Lattice parameter a and lattice parameter b in crystals of space group Pm that contain tellurium, computed values

Calculated values only: lattice parameter a and lattice parameter b of 16 crystals of space group Pm that contain tellurium, obtained with CP2K at the PBE+D3(BJ) level. These calculations say nothing about whether every crystal here can be made. Several may exist only on paper.

| crystal | a (Å) | b (Å) |
|---|---|---|
| Cd4TeSeS2 | 7.06 | 4.31 |
| Sb4Te4SeS | 7.27 | 4.20 |
| Bi4Sb4Te5SeS6 | 7.19 | 4.15 |
| Sn4Te2SeS5 | 6.65 | 3.79 |
| Zn4Te2SeS | 6.77 | 4.11 |
| Bi2Sb2Te3Se3 | 7.33 | 4.24 |
| Bi4Sb4Te3Se3S6 | 7.09 | 4.10 |
| Sb4TeSeS2I4 | 8.73 | 4.15 |
| BiSb3Te2Se4 | 7.22 | 4.16 |
| Bi3SbTe6 | 7.59 | 4.38 |
| Hg4Te2SeS | 7.36 | 4.47 |
| Sn4Te3S5 | 6.66 | 3.83 |
| Sn4TeSe2S5 | 6.60 | 3.76 |
| Cd4Te2SeS | 7.27 | 4.43 |
| Bi2Sb2Te5S | 7.44 | 4.30 |
| Bi4Sb4TeSe5S6 | 7.03 | 4.06 |

Of all entries, Hg4Te2SeS has the largest lattice parameter b (4.47 Å) and Sn4TeSe2S5 the smallest (3.76 Å). The lattice parameter b mostly follows the lattice parameter a: the larger the one, the larger the other, with some exceptions. Not every pair fits. Sb4TeSeS2I4 has 8.73 Å for the lattice parameter a and Cd4TeSeS2 has 7.06 Å, but the lattice parameter b of Sb4TeSeS2I4 (4.15 Å) is smaller than that of Cd4TeSeS2 (4.31 Å). Down one group of the periodic table the lattice parameter b goes up step by step: Zn4Te2SeS 4.11 Å, Cd4Te2SeS 4.43 Å, Hg4Te2SeS 4.47 Å.